Change in volume per atom and distance to the site's neighbours of point defects in crystals that contain tin

We ran PET-OMat-S calculations in UPET for 16 point defects in crystals that contain tin. The table shows the resulting change in volume per atom and distance to the site's neighbours.

| crystal | crystal structure | defect | change in volume (%) | mean distance to neighbours (Å) |
|---|---|---|---|---|
| Al4SnO8 | C2/m | 8.33% Pb | 5.0 | 2.253 |
| Si7Ge8Sn | Cm | Sb-doped, cell of 32 atoms | 2.2 | 2.669 |
| ZrPtSn | half-Heusler | Ga-doped, cell of 48 atoms | −0.5 | 2.738 |
| Si2Ge2SnC | Imm2 | Bi-doped, cell of 30 atoms | 1.6 | 2.567 |
| Si7Sn | R3m | 14.3% Co, +1% biaxial strain in the (0001) plane | −11.8 | 2.356 |
| Si3Sn | R3m | Ga-doped, cell of 28 atoms | −1.6 | 2.402 |
| Si4Ge2SnC3 | P3m1 | 8.33% Ga | 0.8 | 2.224 |
| Si3Ge2SnC2 | R3m | 12.5% P | 4.0 | 2.451 |
| SnPb4S5 | R-3m | 6.25% Ga | −0.8 | 2.985 |
| Mg4GeSn | P4/mmm | N-doped, cell of 24 atoms | −1.3 | 2.906 |
| SrSnO3 | Imma | Fe-doped, cell of 30 atoms | −1.4 | 2.039 |
| SiSn | Imm2 | 16.7% Bi, −1.2% biaxial strain in the (001) plane | 2.1 | 2.835 |
| Si2Ge3Sn5 | R3m | 20% Al | −4.7 | 2.574 |
| SnO2 | rutile | 25% F | 12.7 | 2.350 |
| BaSnO3 | cubic perovskite | Ti-doped, cell of 40 atoms | −1.4 | 2.024 |
| Cu2AgSn | Pmm2 | 25% Zn | −4.0 | 2.756 |

The change in volume per atom is largest for SnO2 with 25% F (12.7 %) and smallest for Si7Sn with 14.3% Co (−11.8 %). Distance to the site's neighbours and change in volume per atom seem unrelated in this set of crystals. Neither follows the other in a clear way.

Compare Si7Sn with 14.3% Co and SnO2 with 25% F. The distance to the site's neighbours is nearly equal (2.356 Å and 2.350 Å). The change in volume per atom, however, is −11.8 % and 12.7 %. Of the crystals listed, 4 contain oxygen. Their change in volume per atom averages 3.7 %, against −1.2 % for the others.